This table contains calculated net spin moment per atom and degree of spin polarisation near the Fermi level for 13 crystals that contain nickel. Method: LDA. Code: GPAW. Structures: relaxed with PBEsol prior to these calculations. Mean atomic masses are derived from the formulas, not from the calculations.

\begin{tabular}{lrrr}
\hline
crystal & net moment per atom (μB) & degree of spin polarisation (\%) & mean atomic mass (u) \\
\hline
CoNiSn (P3m1) & 0.000 & 4.2 & 79 \\
MnAl2Ni3 (P4/mmm) & 0.683 & 19.9 & 47 \\
CoNi2Ru (R3m) & 0.463 & 23.3 & 69 \\
MnNi2Si (Heusler) & 0.883 & 28.9 & 50 \\
Al3FeCo2Ni2 (I4mm) & 0.580 & 28.9 & 47 \\
FeNiPdPt (Pmmm) & 1.140 & 54.4 & 104 \\
Co2NiPt (P3m1) & 1.066 & 57.9 & 93 \\
CoNiPt2 (P3m1) & 0.774 & 64.1 & 127 \\
Co2Ni (CdI2 type) & 1.252 & 64.6 & 59 \\
Co5Ni (P2/m) & 1.411 & 68.3 & 59 \\
CoNi6Pt (Fm-3m) & 0.728 & 75.1 & 76 \\
Ni3Pd (Imm2) & 0.553 & 81.6 & 71 \\
LiNiO2 (R-3m) & 0.249 & 98.4 & 24 \\
\hline
\end{tabular}

The degree of spin polarisation near the Fermi level is highest for LiNiO2 and lowest for CoNiSn, at 98.4 % and 4.2 % respectively. Within this set, the net spin moment per atom gives no useful indication of the degree of spin polarisation near the Fermi level.